Here we look at 13 crystals of space group P4/mmm. Their density of states near the Fermi level, net spin moment per atom and degree of spin polarisation near the Fermi level were calculated with optB88-vdW in SIESTA and are given in the table. Before these calculations, the structures were relaxed with a different method, PBEsol.

| crystal | DOS within 0.2 eV of the Fermi level (states/eV per atom) | net moment per atom (μB) | degree of spin polarisation (%) |
|---|---|---|---|
| La2NiSiO6 | 0.2 | 0.052 | 57 |
| La2MnSiO6 | 0.2 | 0.332 | 70 |
| SrLaFe2O6 | 0.3 | 0.627 | 49 |
| Fe5Pd4Pt | 0.6 | 1.621 | 57 |
| NaLaRu2O6 | 0.7 | 0.072 | 9 |
| MnFeNi5Pt | 0.8 | 1.208 | 34 |
| Fe5Cu4Pt | 0.8 | 1.344 | 60 |
| Fe5Co4Pt | 0.8 | 2.072 | 59 |
| Fe4Co3Rh | 0.8 | 2.170 | 65 |
| Ti4NiRu5 | 0.9 | 0.047 | 6 |
| Fe6NiPd | 1.0 | 2.081 | 62 |
| Ti4NiCu5 | 1.0 | 0.226 | 4 |
| Ti4Co5Ni | 1.1 | 0.041 | 6 |

As a rule of thumb for this table, the net spin moment per atom is larger in crystals whose degree of spin polarisation near the Fermi level is higher. The tendency does not hold everywhere. Compare La2MnSiO6 and Fe5Pd4Pt: the degree of spin polarisation near the Fermi level is 70 % for La2MnSiO6 and 57 % for Fe5Pd4Pt, while the net spin moment per atom is 0.332 μB for La2MnSiO6 and 1.621 μB for Fe5Pd4Pt, so the net spin moment per atom of La2MnSiO6 is smaller. Of the crystals in the table, La2MnSiO6 has the highest degree of spin polarisation near the Fermi level, at 70 %, and Ti4NiCu5 has the lowest degree of spin polarisation near the Fermi level, at 4 %.